# Results for crystals of three elements: mean nearest-neighbour distance and Young's modulus

For 9 crystals of three elements, the mean nearest-neighbour distance and Young's modulus were calculated with PBE+D3, using SIESTA. The results are given in the table below.

```
crystal	structure	mean nearest-neighbour distance (Å)	Young's modulus (GPa)
MgGeN2	R3m	1.90	152.02
CdSnO3	R32	2.15	132.92
Ga4AsP3	P-43m	2.40	122.62
Ga2AsP	P-4m2	2.42	109.92
RbMgF3	cubic perovskite	2.24	106.75
Ga3SbAs2	I-4m2	2.53	88.98
MgHgS2	P-4m2	2.48	39.99
CsRbF2	P4/mmm	2.94	30.16
Cd4TeSe3	P-43m	2.67	26.52
```

The mean nearest-neighbour distance and the Young's modulus mostly move in opposite directions. A crystal with a larger mean nearest-neighbour distance usually has a lower Young's modulus. One exception: Ga4AsP3 has a larger mean nearest-neighbour distance than RbMgF3 (2.40 Å against 2.24 Å), while the Young's modulus of Ga4AsP3 is higher (122.62 GPa against 106.75 GPa). The mean nearest-neighbour distance ranges from 1.90 Å for MgGeN2 to 2.94 Å for CsRbF2.